This table covers 6 crystals of 5 elements. It shows minimum direct gap and mean nearest-neighbour distance. These were computed with PBEsol, using SIESTA 5.4.2. The mean atomic mass is not a calculated result. It follows from the formula.

| crystal | structure | mean atomic mass (u) | minimum direct gap (eV) | mean nearest-neighbour distance (Å) |
|---|---|---|---|---|
| CsKAgBiBr6 | F-43m | 96.83 | 2.252 | 2.9994 |
| CsCaHfNbO6 | F-43m | 54.04 | 2.339 | 2.1867 |
| RbCaHfNbO6 | F-43m | 49.29 | 2.336 | 2.1689 |
| KCaHfNbO6 | F-43m | 44.66 | 2.351 | 2.1592 |
| NaCaHfNbO6 | F-43m | 43.05 | 2.383 | 2.1500 |
| LaLuTaNbO8 | P2 | 59.64 | 3.595 | 1.9863 |

There is a tendency here. A larger mean nearest-neighbour distance mostly means a smaller minimum direct gap. Compare CsCaHfNbO6 with RbCaHfNbO6. CsCaHfNbO6 has the larger mean nearest-neighbour distance: 2.1867 Å against 2.1689 Å. Its minimum direct gap is larger, though: 2.339 eV against 2.336 eV. The minimum direct gap ranges from 2.252 eV for CsKAgBiBr6 to 3.595 eV for LaLuTaNbO8.